Computed static permittivity, band gap and maximum zone-centre phonon frequency without LO shift for a set of crystals that contain sodium

The table below lists the static permittivity, band gap and maximum zone-centre phonon frequency without LO shift of 8 crystals that contain sodium, all calculated with PBEsol in VASP 6.6.1.

```
crystal,structure,static relative permittivity,band gap (eV),"max. phonon at Γ, no LO shift (cm⁻¹)"
BaNa3LuSe4,P-43m,7.56,2.3,223.32
Na4TlBrCl4,R-3m,8.21,3.4,235.88
NaAgBrCl,R3m,9.11,2.1,167.64
NaLiBrCl,R3m,9.25,4.5,306.35
NaInS2,R-3m,14.52,1.8,284.08
Na2WSnO6,R-3,33.16,2.9,895.79
NaPTeSe,R3m,102.32,0.6,301.90
NaTaO3,Cmcm,174.44,2.4,940.94
```

The maximum zone-centre phonon frequency without LO shift and the static permittivity broadly go together: where the maximum zone-centre phonon frequency without LO shift is higher, the static permittivity is usually higher as well. A counterexample is provided by BaNa3LuSe4 and NaAgBrCl. With a maximum zone-centre phonon frequency without LO shift of 223.32 cm⁻¹, BaNa3LuSe4 lies above NaAgBrCl at 167.64 cm⁻¹, but its static permittivity, at 7.56, is lower than the 9.11 found for NaAgBrCl.